The following table gives the band gaps for 16 crystals of space group C2/m. The values are results of RPBE calculations run in GPAW 26.7.0. All calculations used structures that had previously been relaxed with PBE. The mean atomic mass in the table is not a calculated result but follows directly from the chemical formula.

```json
[
  {"crystal": "ZnAl4CdO8", "band gap (eV)": 2.512, "mean atomic mass (u)": 29.6},
  {"crystal": "Sr2NbSnO6", "band gap (eV)": 0.000, "mean atomic mass (u)": 48.3},
  {"crystal": "Ge2Sn", "band gap (eV)": 0.000, "mean atomic mass (u)": 88.0},
  {"crystal": "FeGe", "band gap (eV)": 0.000, "mean atomic mass (u)": 64.2},
  {"crystal": "NaAg4Cl5", "band gap (eV)": 1.536, "mean atomic mass (u)": 63.2},
  {"crystal": "Sc2Si2O7", "band gap (eV)": 4.378, "mean atomic mass (u)": 23.5},
  {"crystal": "CsRbSc2Se4", "band gap (eV)": 1.489, "mean atomic mass (u)": 78.0},
  {"crystal": "Ga2O3", "band gap (eV)": 2.087, "mean atomic mass (u)": 37.5},
  {"crystal": "ZnAl2Ga2CdO8", "band gap (eV)": 1.706, "mean atomic mass (u)": 35.7},
  {"crystal": "Pt6Si3Ge", "band gap (eV)": 0.000, "mean atomic mass (u)": 132.7},
  {"crystal": "Sr2TiSnO6", "band gap (eV)": 2.849, "mean atomic mass (u)": 43.8},
  {"crystal": "ScAlN2", "band gap (eV)": 0.855, "mean atomic mass (u)": 25.0},
  {"crystal": "YAl3O6", "band gap (eV)": 4.593, "mean atomic mass (u)": 26.6},
  {"crystal": "Hf6TaC7", "band gap (eV)": 0.000, "mean atomic mass (u)": 95.4},
  {"crystal": "Hf6TaB7", "band gap (eV)": 0.000, "mean atomic mass (u)": 94.8},
  {"crystal": "Hf6TaSi7", "band gap (eV)": 0.000, "mean atomic mass (u)": 103.5}
]
```

A comparison of group means shows that the 7 crystals that contain oxygen average 2.589 eV in band gap, and the others 0.431 eV. In general, the band gap is smaller where the mean atomic mass is higher. The trend does not hold for all pairs. The mean atomic mass of Sr2TiSnO6 is higher than that of ScAlN2 (43.8 u against 25.0 u), but its band gap is larger (2.849 eV against 0.855 eV).